**Zirconium interstitials: density of states near the Fermi level and defect formation energy**

Calculations with PBEsol in VASP 6.6.1 give the density of states near the Fermi level and defect formation energy of the 12 zirconium interstitials shown in the table.

```
crystal   crystal structure                             defect  DOS within 0.4 eV of the Fermi level (states/eV per atom)  defect formation energy (eV)
ZrCuSi2              P4/nmm  Zr interstitial, cell of 33 atoms                                                       0.28                          2.16
Zr3Hf2Pb              P-6m2  Zr interstitial, cell of 25 atoms                                                       0.92                          3.89
Zr                      fcc  Zr interstitial, cell of 28 atoms                                                       1.29                          4.15
ZrTiSi2              Pmn2_1  Zr interstitial, cell of 33 atoms                                                       0.40                          4.47
ZrWN2                 P-6m2  Zr interstitial, cell of 33 atoms                                                       0.40                          4.70
ZrTiSi4                Amm2  Zr interstitial, cell of 31 atoms                                                       0.42                          5.21
Zr3CN                   R32  Zr interstitial, cell of 31 atoms                                                       0.54                          5.59
ZrTiSeC                 R3m  Zr interstitial, cell of 29 atoms                                                       0.45                          6.17
Zr3N2                  R-3c  Zr interstitial, cell of 31 atoms                                                       0.48                          6.92
ZrP2                   Pnma  Zr interstitial, cell of 25 atoms                                                       0.35                          8.11
ZrSi                   Cmcm  Zr interstitial, cell of 25 atoms                                                       0.45                          9.21
ZrC               rock salt  Zr interstitial, cell of 33 atoms                                                       0.26                         11.22
```

Within this set, the defect formation energy does not follow the density of states near the Fermi level in any clear way. Reading down the density of states near the Fermi level column, the highest value is that of the Zr interstitial in Zr, 1.29 states/eV per atom, and the lowest value is that of the Zr interstitial in ZrC, 0.26 states/eV per atom. Only neutral defects are considered, and the reference for exchanged atoms is the pure elements.